## Calculated formation energy, volume per atom and density of states near the Fermi level of crystals that contain platinum

For 15 crystals that contain platinum, we calculated the formation energy, volume per atom and density of states near the Fermi level with PBEsol, using Quantum ESPRESSO 7.5. The results are collected in the table below.

| crystal | formation energy (eV/atom) | volume per atom (Å³) | DOS within 0.2 eV of the Fermi level (states/eV per atom) |
|---|---|---|---|
| ZnPt (P4/mmm) | -0.566 | 13.90 | 0.21 |
| CoPt3Si4 (Pm) | -0.728 | 13.92 | 0.26 |
| YPt6B2 (P6/mmm) | -0.678 | 16.06 | 0.29 |
| La2PtSnO6 (R-3) | -2.133 | 13.60 | 0.43 |
| NiPtGe3 (P3m1) | -0.178 | 16.04 | 0.48 |
| CuPtIrRu (P4mm) | -0.037 | 13.47 | 0.66 |
| VPt2 (Immm) | -0.576 | 14.13 | 0.68 |
| YPt5 (P6/mmm) | -0.659 | 17.67 | 0.68 |
| Fe3Co2Pt (P4/mmm) | -0.071 | 11.77 | 0.69 |
| Fe2Ni3Pd2Pt (Pmm2) | -0.104 | 12.46 | 0.78 |
| MnFe2Ni2Pt3 (Pmmm) | -0.146 | 12.86 | 0.83 |
| CoCuPt2 (P-6m2) | -0.071 | 13.23 | 0.96 |
| Pt2RhIr (P3m1) | 0.032 | 14.43 | 1.44 |
| FeCoPt2 (Heusler) | 0.037 | 13.32 | 1.48 |
| NiPt (WC type) | -0.004 | 13.03 | 1.70 |

Of all entries, FeCoPt2 shows the highest formation energy and La2PtSnO6 the lowest, at 0.037 eV/atom and -2.133 eV/atom respectively. Crystals with a higher density of states near the Fermi level tend to have a higher formation energy as well, although the trend is not strict. MnFe2Ni2Pt3 runs against this trend. Its density of states near the Fermi level is higher than that of CuPtIrRu (0.83 states/eV per atom against 0.66 states/eV per atom), yet its formation energy is lower (-0.146 eV/atom against -0.037 eV/atom).

Calculations of this kind do not show whether all of these crystals can be made, and some of them exist only on paper.